# Computed minimum direct gaps for crystals of four elements

For 17 crystals of four elements, the table reports the minimum direct gaps as calculated with HSE06 in VASP 6.6.1. The crystal structures come from an earlier relaxation with a different method, PBEsol. The mean atomic mass listed here derives from the formula and needs no calculation.

| crystal | structure | mean atomic mass (u) | minimum direct gap (eV) |
|---|---|---|---|
| ZnCd3Te2Se2 | Pm | 102.0 | 1.4 |
| In4SbAs2P | Pmm2 | 95.2 | 0.3 |
| GaTlAsP | R3m | 95.0 | 0.3 |
| BaCaAsI | Pmm2 | 94.8 | 1.7 |
| GeSnTeS | R3m | 87.8 | 0.4 |
| BaCuTeF | P4/nmm | 86.9 | 1.9 |
| Ga3In3As4P2 | Cm | 76.3 | 0.8 |
| TiMnRhGe | F-43m | 69.6 | 1.5 |
| NaHf2BiO6 | P4/mmm | 68.5 | 4.1 |
| MgCd2SeS2 | I-4m2 | 65.4 | 2.4 |
| ZrTi2Pb3O9 | P4mm | 63.5 | 3.3 |
| ScCuW2O8 | P2 | 50.3 | 1.8 |
| Ba2SrP2O8 | R-3m | 42.5 | 7.4 |
| AlGaIn2O6 | R3 | 42.2 | 4.0 |
| LuYSi2O7 | C2 | 39.3 | 6.6 |
| Sc5AlIn2N8 | P2 | 37.1 | 2.5 |
| CaCdC2O6 | R-3 | 27.3 | 6.5 |

Ba2SrP2O8 and AlGaIn2O6 have nearly the same mean atomic mass (42.5 u and 42.2 u) but clearly different minimum direct gaps (7.4 eV and 4.0 eV). As a rule, the minimum direct gap is smaller where the mean atomic mass is higher, with some exceptions. Compared with Ga3In3As4P2, BaCaAsI has a higher mean atomic mass (94.8 u against 76.3 u) and still a minimum direct gap that is larger (1.7 eV against 0.8 eV). The mean minimum direct gap is 4.8 eV for the 7 crystals that contain oxygen and 1.3 eV for all other entries.